## Crystals that contain niobium: calculated minimum direct gaps

For 12 crystals that contain niobium, the minimum direct gaps were calculated with HSE06@PBE in GPAW. The results are given in the following table. Structural relaxation was carried out in advance with LDA, not with the method used for the values reported here. The mean atomic mass is not a calculated result. It follows directly from the chemical formula.

| crystal | minimum direct gap (eV) | mean atomic mass (u) |
|---|---|---|
| La2LuNbO7 (Ama2) | 5.0 | 59.8 |
| NaNbAg2S4 (I-42m) | 2.2 | 57.5 |
| Ta3NbO10 (Pm) | 4.5 | 56.8 |
| TaNbO5 (Pmn2_1) | 4.6 | 50.6 |
| LaYNb2O8 (C2) | 5.7 | 45.1 |
| K2TaNbO6 (Fm-3m) | 3.7 | 44.8 |
| Li2TaNbO6 (C2) | 5.7 | 38.4 |
| NaNbO3 (R3c) | 4.7 | 32.8 |
| NaNbO3 (P4/mbm) | 4.1 | 32.8 |
| NbAlO4 (Cmmm) | 3.4 | 30.6 |
| LiNbO3 (R-3c) | 4.7 | 29.6 |
| NbBO4 (I4_1/amd) | 5.0 | 28.0 |

The 3 crystals that contain sodium have a mean minimum direct gap of 3.7 eV, compared with 4.7 eV for the remaining crystals. The values of mean atomic mass do not follow those of minimum direct gap in any recognizable pattern here.